Crystals of three elements: shear modulus, Debye temperature, volume per atom and Poisson's ratio

This table lists 11 crystals of three elements. For each one it gives the shear modulus, Debye temperature, volume per atom and Poisson's ratio. All values were calculated with PET-OMAD-S in UPET.

| crystal | structure | shear modulus (GPa) | elastic Debye temperature (K) | volume per atom (Å³) | Poisson's ratio |
|---|---|---|---|---|---|
| CsRb3Br4 | Pm-3m | 6.6 | 131 | 41.92 | 0.29 |
| Rb3AgBr4 | Pm-3m | 8.3 | 146 | 35.35 | 0.33 |
| Zn4HgTe5 | R3m | 19.2 | 190 | 29.27 | 0.32 |
| GaIn5As6 | P31m | 25.5 | 237 | 27.27 | 0.30 |
| LiTlSe2 | I-42d | 12.0 | 161 | 26.76 | 0.32 |
| GaAlSb2 | C2/m | 24.2 | 232 | 22.67 | 0.31 |
| HfSnS4 | Imma | 28.8 | 274 | 22.67 | 0.23 |
| La2SeO2 | P-3m1 | 37.7 | 296 | 20.35 | 0.28 |
| Hf3Si5C8 | P-4 | 65.1 | 457 | 12.23 | 0.34 |
| ZrHfN2 | Pmmn | 148.3 | 547 | 11.54 | 0.24 |
| LuZr2B6 | R-3m | 196.5 | 766 | 10.23 | 0.17 |

For the volume per atom, the two ends are CsRb3Br4 at 41.92 Å³ and LuZr2B6 at 10.23 Å³. Now compare the Debye temperature with the volume per atom. A higher Debye temperature mostly comes with a smaller volume per atom. Here's an exception. The Debye temperature of Zn4HgTe5, 190 K, is higher than the 161 K of LiTlSe2. Even so, the volume per atom of Zn4HgTe5 is larger: 29.27 Å³, where LiTlSe2 has 26.76 Å³. Split the table. The 3 crystals that contain hafnium have a mean volume per atom of 15.48 Å³. The others have 26.73 Å³.